The table below lists the volume per atom, elastic constant C13 and density of 11 crystals of two elements, as calculated with rev-vdW-DF2 in VASP.

```
crystal	structure	volume per atom (Å³)	C13 (GPa)	density (g/cm³)
WSe2	R3m	20.7	14.2	9.16
CdO	wurtzite	16.7	85.2	6.39
GaTe	P-6m2	30.7	10.0	5.34
GeSe	P6_3mc	24.0	10.9	5.24
CoBr2	CdI2 type	23.7	9.9	5.11
FeBr2	CdI2 type	24.2	9.9	4.93
SeI2	rutile	40.7	3.8	4.52
MnBr2	CdI2 type	26.4	9.4	4.50
GeS2	P4_2/nmc	22.2	14.0	3.41
AlN	P-6m2	11.9	32.2	2.86
MgC2	rutile	12.7	35.8	2.11
```

For most entries, a larger volume per atom is accompanied by a lower elastic constant C13. An exception is found in CdO and AlN: CdO has the larger volume per atom of the two (16.7 Å³ against 11.9 Å³), yet its elastic constant C13 is higher than that of AlN (85.2 GPa against 32.2 GPa). The lowest elastic constant C13 is obtained for SeI2, with 3.8 GPa, and the highest for CdO, with 85.2 GPa.